# Band gap and effective electron mass of crystals that contain barium, calculated values

The table below lists the band gap and effective electron mass of 10 crystals that contain barium. I calculated all values with revTPSS in VASP. The geometries come from a prior relaxation with PBE.

| crystal | structure | band gap (eV) | electron mass (mₑ) |
|---|---|---|---|
| CsBa2AsCl2 | P-6m2 | 1.252 | 0.4 |
| Ba2TiPbO6 | Fm-3m | 1.341 | 0.4 |
| BaZn4Pb7S12 | Pm | 1.411 | 0.3 |
| Ba4TeSe3 | Pm-3m | 1.949 | 0.4 |
| Ba2Sr2TeSe3 | P4/mmm | 2.011 | 0.4 |
| BaSrTi2O6 | Pm | 2.229 | 0.7 |
| BaCa7Zn4S12 | Pm | 2.360 | 0.5 |
| Ba3Zr2HfO9 | P-3m1 | 3.344 | 0.5 |
| BaSrHf2O6 | P4/mmm | 3.649 | 0.5 |
| BaSrF4 | R-3m | 6.836 | 0.5 |

Crystals with a larger effective electron mass mostly have a larger band gap as well. I note an exception in BaSrTi2O6 and BaSrHf2O6: BaSrTi2O6 has the larger effective electron mass (0.7 mₑ, against 0.5 mₑ for BaSrHf2O6), while its band gap of 2.229 eV is smaller than the 3.649 eV of BaSrHf2O6. The band gap is largest for BaSrF4, with 6.836 eV, and smallest for CsBa2AsCl2, with 1.252 eV. I average the band gap separately: 3.681 eV for the 4 crystals that contain strontium, and 1.943 eV for the rest.

Calculations of this kind do not show whether all of these crystals can be made, and some exist only on paper.